Crystals that contain nitrogen: computed density, volume per atom and formation energy

Here are the calculated density, volume per atom and formation energy for 14 crystals that contain nitrogen, obtained with PBE+D3(BJ) in VASP. The mean atomic masses are taken from the formulas and were not calculated.

| crystal | structure | mean atomic mass (u) | density (g/cm³) | volume per atom (Å³) | formation energy (eV/atom) |
|---|---|---|---|---|---|
| AlGa3B4Sb4N4 | P-6m2 | 51.4 | 5.035 | 17.0 | 0.55 |
| InB3As2N2 | Imm2 | 40.6 | 4.495 | 15.0 | 0.37 |
| WMoBr2N2 | P-6m2 | 77.9 | 8.934 | 14.5 | 0.23 |
| AlP2N3 | P-6m2 | 21.8 | 3.111 | 11.6 | 0.10 |
| AlGaBN3 | P6_3mc | 24.9 | 3.094 | 13.4 | -0.18 |
| Ga3B3AsN5 | P3m1 | 32.2 | 5.374 | 10.0 | -0.43 |
| Al2InB3N6 | Amm2 | 23.8 | 3.797 | 10.4 | -0.43 |
| AlB2N3 | P-6m2 | 15.1 | 2.343 | 10.7 | -0.53 |
| Zn2SiGeN4 | Pc | 35.9 | 5.442 | 11.0 | -0.56 |
| AlB7As2N6 | Pm | 21.0 | 2.855 | 12.2 | -0.58 |
| Al2Ga3InN6 | P31m | 38.5 | 5.452 | 11.7 | -0.77 |
| AlB6PN6 | Fmm2 | 14.8 | 2.310 | 10.6 | -0.79 |
| AlB2N3 | Cm | 15.1 | 2.696 | 9.3 | -0.91 |
| ScBN2 | R3 | 20.9 | 2.984 | 11.7 | -1.12 |

There is a tendency for the formation energy to be higher in crystals whose mean atomic mass is higher. An exception is Al2Ga3InN6: its mean atomic mass is higher than that of AlP2N3 (38.5 u against 21.8 u), yet its formation energy is lower (-0.77 eV/atom against 0.10 eV/atom). AlGa3B4Sb4N4 has the highest formation energy in the table (0.55 eV/atom). The lowest formation energy belongs to ScBN2 (-1.12 eV/atom).